### Poisson's ratio, Young's modulus, band gap and transverse speed of sound across crystals of 5 elements

The table below lists the Poisson's ratio, Young's modulus, band gap and transverse speed of sound of 9 crystals of 5 elements, calculated with PBEsol in VASP 6.6.1.

```
crystal,structure,Poisson's ratio,Young's modulus (GPa),band gap (eV),transverse speed of sound (km/s)
Cs2CdSeSO6,R3m,0.296,47.6,3.3,1.930
Sn2Pb2TeSe2S,P4/mmm,0.281,69.8,0.0,1.948
Sr2TiTaNi2As4,C222,0.325,81.0,0.0,2.106
Ga2AgAsSeS,C222_1,0.328,66.5,0.0,2.174
In2CdSnAs3P,Cm,0.301,68.7,0.0,2.205
AlGa2Cd3As3Se3,Cm,0.307,69.7,0.5,2.243
ZrHfTiSiO8,P2,0.356,170.3,2.7,3.375
BaSrNiMoO6,F-43m,0.286,196.4,0.7,3.451
BaSrTaAlO6,F-43m,0.245,275.2,3.6,3.911
```

The highest transverse speed of sound in the table, 3.911 km/s, is found for BaSrTaAlO6. At the other end, Cs2CdSeSO6 has the lowest transverse speed of sound, 1.930 km/s. There is a general trend for the transverse speed of sound and the Young's modulus to rise together, although it does not hold for every crystal.

Ga2AgAsSeS goes against the trend when set beside Sn2Pb2TeSe2S. Its transverse speed of sound is higher, 2.174 km/s against 1.948 km/s, while its Young's modulus is lower, 66.5 GPa against 69.8 GPa. Mean transverse speed of sound: 3.167 km/s for the 4 crystals that contain oxygen, 2.135 km/s for all others.